For 11 crystals of two elements, the elastic constant C44, elastic constant C12 and formation energy come from calculations with PET-OMAD-S in UPET. The table collects them.

```
crystal   structure  C44 (GPa)  C12 (GPa)  formation energy (eV/atom)
Zn3Sb    Cu3Au type        1.3       78.6                       0.160
ScS       rock salt       33.9       23.8                      -2.034
LiAu3    Cu3Au type       50.1       98.6                      -0.357
ZnAg3    Cu3Au type       50.4       94.7                      -0.047
RbBr      rock salt        4.0        3.1                      -1.844
NbAu7         Im-3m       48.7      173.1                       0.135
CaZn5        P6/mmm       45.1       44.0                      -0.248
V3Cu     Cu3Au type       67.8      182.1                       0.114
NbGe2        I4/mmm      123.5      122.3                      -0.364
Si3Ge7          R3m       38.3       42.5                       0.011
Ag3Au         Fm-3m       66.5      128.2                       0.003
```

In general, a higher elastic constant C12 goes with a higher elastic constant C44. Zn3Sb and ScS go against this. Zn3Sb has a higher elastic constant C12 (78.6 GPa against 23.8 GPa), yet its elastic constant C44 is lower (1.3 GPa against 33.9 GPa). NbAu7 and ZnAg3 form one more exception. The elastic constant C12 is higher for NbAu7 (173.1 GPa) than for ZnAg3 (94.7 GPa). The elastic constant C44, however, is lower for NbAu7. It is 48.7 GPa, compared with 50.4 GPa for ZnAg3. The elastic constant C12 ranges from 3.1 GPa for RbBr to 182.1 GPa for V3Cu. Of the crystals in the table, 3 contain gold. They average 133.3 GPa in elastic constant C12. The remaining crystals average 73.9 GPa.